The table below collects the volume per atom, density of states near the Fermi level and density for 13 crystals of space group P4/mmm, computed with PBEsol in GPAW. Unlike the other columns, the mean atomic mass follows from the formula alone. Whether all of these crystals can be made is not something these calculations show, and some are known only on paper.

```
crystal    volume per atom (Å³)  mean atomic mass (u)  DOS within 0.2 eV of the Fermi level (states/eV per atom)  density (g/cm³)
TiAl                      15.79                    37                                                       0.90            3.935
Sr2TiRuO6                 11.81                    42                                                       0.35            5.907
Ti2VSi                    14.27                    44                                                       1.06            5.086
HfV3N4                     9.46                    48                                                       0.81            8.501
Sr2PH                     24.14                    52                                                       0.06            3.563
FeCo2Cu                   10.93                    59                                                       0.72            9.009
AlFe2Rh                   12.34                    60                                                       0.76            8.128
Fe3Co2Pt                  11.88                    80                                                       0.72           11.195
TaNbGa6                   15.54                    87                                                       0.15            9.246
TlCu4Se3                  18.60                    87                                                       0.34            7.759
ZnPbSeS                   22.31                    96                                                       0.22            7.138
CdPbSeS                   23.93                   108                                                       0.15            7.471
LiCdAu6                   16.91                   163                                                       0.31           15.973
```

Most of the time, the crystal with the higher density of states near the Fermi level is the one with the smaller volume per atom. Take TiAl and Sr2TiRuO6, though. The density of states near the Fermi level of TiAl is higher, 0.90 states/eV per atom to 0.35 states/eV per atom, but its volume per atom, at 15.79 Å³, is larger than the 11.81 Å³ of Sr2TiRuO6. If we look down the density of states near the Fermi level column, Ti2VSi has the highest density of states near the Fermi level, 1.06 states/eV per atom, while Sr2PH has the lowest density of states near the Fermi level, 0.06 states/eV per atom. If we take just the 3 crystals that contain selenium, their density of states near the Fermi level averages 0.24 states/eV per atom, against 0.58 states/eV per atom for the other crystals.